# Change in volume per atom, distance to the site's neighbours and maximum gap near the Fermi level of point defects in crystals that contain oxygen

The table below holds the change in volume per atom, distance to the site's neighbours and maximum gap near the Fermi level for 11 point defects in crystals that contain oxygen. All values are computed with r2SCAN+D3(BJ) in the unnamed code.

| crystal | crystal structure | defect | change in volume (%) | mean distance to neighbours (Å) | max. gap near the Fermi level (eV) |
|---|---|---|---|---|---|
| Ta2O5 | C2/c | 25% Ir | -1.595 | 1.9530 | 1.50 |
| HfO2 | Pca2_1 | 25% Y | 5.344 | 2.2910 | 4.64 |
| Al4Bi2O9 | Pbam | S-doped, cell of 30 atoms | 4.033 | 2.3034 | 2.85 |
| Al2O3 | R-3c | Ag-doped, cell of 70 atoms | 1.600 | 2.0970 | 4.73 |
| BaO | NiAs type | Rb-doped, cell of 36 atoms | 0.313 | 2.9015 | 3.05 |
| GaAgO2 | Pna2_1 | Se-doped, cell of 32 atoms | 3.571 | 2.3646 | 0.23 |
| MgZn2O3 | Pmm2 | Y-doped, cell of 48 atoms | 2.450 | 2.1317 | 1.76 |
| CaSnO3 | R-3 | Se-doped, cell of 40 atoms | 3.407 | 2.5903 | 2.95 |
| AgNO2 | Imm2 | S-doped, cell of 32 atoms | 1.272 | 1.5123 | 0.78 |
| HfNb3O6 | R-3 | Zr-doped, cell of 40 atoms | 0.165 | 2.1026 | 1.24 |
| HgO | Pnma | Br-doped, cell of 32 atoms | 7.155 | 2.6942 | 1.25 |

The distance to the site's neighbours and the maximum gap near the Fermi level do not follow each other in any clear way here. Ag-doped Al2O3 and Y-doped MgZn2O3 have nearly the same distance to the site's neighbours (2.0970 Å and 2.1317 Å), but clearly different maximum gap near the Fermi level: 4.73 eV against 1.76 eV.